This memo reports substitution energy and distance to the site's neighbours for 17 point defects in crystals that contain titanium. All values come from r2SCAN+rVV10 calculations in the unnamed code.

```json
[
  {"crystal": "Ti2Pd", "crystal structure": "I4/mmm", "defect": "Hf-doped, cell of 27 atoms", "substitution energy (eV)": 0.09, "mean distance to neighbours (Å)": 2.964},
  {"crystal": "BaCaTi2O6", "crystal structure": "Amm2", "defect": "Cs-doped, cell of 40 atoms", "substitution energy (eV)": 5.88, "mean distance to neighbours (Å)": 2.915},
  {"crystal": "Ti3Ga", "crystal structure": "P6_3/mmc", "defect": "Pb-doped, cell of 24 atoms", "substitution energy (eV)": 1.08, "mean distance to neighbours (Å)": 2.904},
  {"crystal": "TiCo2", "crystal structure": "cubic Laves", "defect": "Hf-doped, cell of 24 atoms", "substitution energy (eV)": -0.17, "mean distance to neighbours (Å)": 2.795},
  {"crystal": "Ti2Al2Cu2PtIr", "crystal structure": "P-4m2", "defect": "Pb-doped, cell of 32 atoms", "substitution energy (eV)": 2.17, "mean distance to neighbours (Å)": 2.788},
  {"crystal": "SrTiO3", "crystal structure": "I4/mcm", "defect": "Mo-doped, cell of 40 atoms", "substitution energy (eV)": 7.97, "mean distance to neighbours (Å)": 2.683},
  {"crystal": "TiRu", "crystal structure": "CsCl type", "defect": "Fe-doped, cell of 32 atoms", "substitution energy (eV)": 1.31, "mean distance to neighbours (Å)": 2.619},
  {"crystal": "Zr3TiTe7Se", "crystal structure": "P3m1", "defect": "P-doped, cell of 36 atoms", "substitution energy (eV)": 0.77, "mean distance to neighbours (Å)": 2.539},
  {"crystal": "TiCr2", "crystal structure": "cubic Laves", "defect": "Mo-doped, cell of 24 atoms", "substitution energy (eV)": 0.09, "mean distance to neighbours (Å)": 2.476},
  {"crystal": "NaTiO2", "crystal structure": "R3m", "defect": "Pb-doped, cell of 28 atoms", "substitution energy (eV)": 5.71, "mean distance to neighbours (Å)": 2.412},
  {"crystal": "TiFe4Si3", "crystal structure": "P4/mmm", "defect": "As-doped, cell of 32 atoms", "substitution energy (eV)": 2.31, "mean distance to neighbours (Å)": 2.382},
  {"crystal": "Ti3PbO7", "crystal structure": "P2_1/m", "defect": "Sb-doped, cell of 44 atoms", "substitution energy (eV)": 1.24, "mean distance to neighbours (Å)": 2.264},
  {"crystal": "Ti3AlC2", "crystal structure": "P6_3/mmc", "defect": "Hf-doped, cell of 48 atoms", "substitution energy (eV)": 0.27, "mean distance to neighbours (Å)": 2.170},
  {"crystal": "TiW2CN2", "crystal structure": "P-6m2", "defect": "Mo-doped, cell of 24 atoms", "substitution energy (eV)": -0.04, "mean distance to neighbours (Å)": 2.169},
  {"crystal": "TiN", "crystal structure": "rock salt", "defect": "Li-doped, cell of 32 atoms", "substitution energy (eV)": 1.49, "mean distance to neighbours (Å)": 2.124},
  {"crystal": "Ti2O", "crystal structure": "CdI2 type", "defect": "N-doped, cell of 27 atoms", "substitution energy (eV)": 1.52, "mean distance to neighbours (Å)": 2.092},
  {"crystal": "Ti3Pb2O8", "crystal structure": "C2/m", "defect": "Sb-doped, cell of 26 atoms", "substitution energy (eV)": 1.20, "mean distance to neighbours (Å)": 1.994}
]
```

The substitution energy ranges from −0.17 eV for Hf-doped TiCo2 up to 7.97 eV for Mo-doped SrTiO3. These results do not tie the distance to the site's neighbours to the substitution energy in any consistent way. Averaged over the 6 crystals that contain oxygen, the substitution energy is 3.92 eV. The other crystals average 0.85 eV. The energies listed are for neutral defects, with the pure elements as the source and sink of atoms.